# Bulk modulus, shear modulus, volume per atom and formation energy in a set of crystals that contain carbon

This brief collects calculated values of bulk modulus, shear modulus, volume per atom and formation energy for 7 crystals that contain carbon. All calculations were done with MACE-MPA-0 in MACE.

| crystal | bulk modulus (GPa) | shear modulus (GPa) | volume per atom (Å³) | formation energy (eV/atom) |
|---|---|---|---|---|
| Hf2Ti2C3N (R-3m) | 265 | 183.8 | 11.32 | −1.1221 |
| Ti3NbCN3 (R3m) | 270 | 161.1 | 10.01 | −1.4221 |
| TaW3C2N2 (Pmm2) | 335 | 132.6 | 10.37 | −0.2997 |
| Ta3Nb4VC8 (Cm) | 305 | 79.7 | 11.48 | −0.2110 |
| NbSiC2 (Cm) | 149 | 58.0 | 12.15 | 0.0454 |
| Si4Ge5C3 (Cm) | 102 | 42.9 | 15.90 | 0.2952 |
| GePbC (P3m1) | 57 | 11.0 | 19.82 | 0.8534 |

Of all entries, Ti3NbCN3 shows the lowest formation energy, −1.4221 eV/atom, while GePbC shows the highest, 0.8534 eV/atom. In most cases, a crystal whose volume per atom is larger also has a higher formation energy. One exception is Hf2Ti2C3N. Its volume per atom of 11.32 Å³ is larger than the 10.37 Å³ of TaW3C2N2, but its formation energy, −1.1221 eV/atom, is lower than that of TaW3C2N2, −0.2997 eV/atom. For Hf2Ti2C3N and Ta3Nb4VC8, the volume per atom is almost the same (11.32 Å³ against 11.48 Å³), whereas the formation energy differs clearly (−1.1221 eV/atom against −0.2110 eV/atom). On average, the formation energy is −0.9480 eV/atom for the 3 crystals that contain nitrogen, and 0.2458 eV/atom for the rest. These results say nothing about whether each crystal can actually be made. Some are known only from calculations.